Crystals of space group P3m1: formation energies

Calculations with RPA@r2SCAN in VASP gave the formation energies shown here. The table contains 11 crystals of space group P3m1. The crystal structures had been relaxed with r2SCAN before these calculations. No calculation was needed for the mean atomic mass. The formula determines it.

```
crystal     formation energy (eV/atom)  mean atomic mass (u)
Sc2AlGaN4                       -1.358                  30.3
Ti2NbSiC4                       -0.069                  33.1
TiNb2SiC4                        0.009                  38.7
Zr2NbSiC4                       -0.048                  43.9
NbWSi2C4                         0.127                  47.6
TiTaNb2C4                       -0.181                  57.8
Hf2NbSiC4                       -0.090                  65.8
AlInAs2                         -0.459                  72.9
AlAgSe2                         -0.710                  73.2
HfCdN2                          -0.873                  79.7
CoPt2W2Si4                       0.105                 103.2
```

The formation energy varies without a clear pattern when the crystals are compared by mean atomic mass. Consider the series Ti2NbSiC4 -0.069 eV/atom, Zr2NbSiC4 -0.048 eV/atom, Hf2NbSiC4 -0.090 eV/atom. One element moves down its group, but the formation energy shows no steady trend. A mean formation energy of 0.006 eV/atom holds for the 6 crystals that contain silicon. The remaining crystals give a mean of -0.716 eV/atom. The calculations cover crystals that may never have been made. Some of them exist only on paper.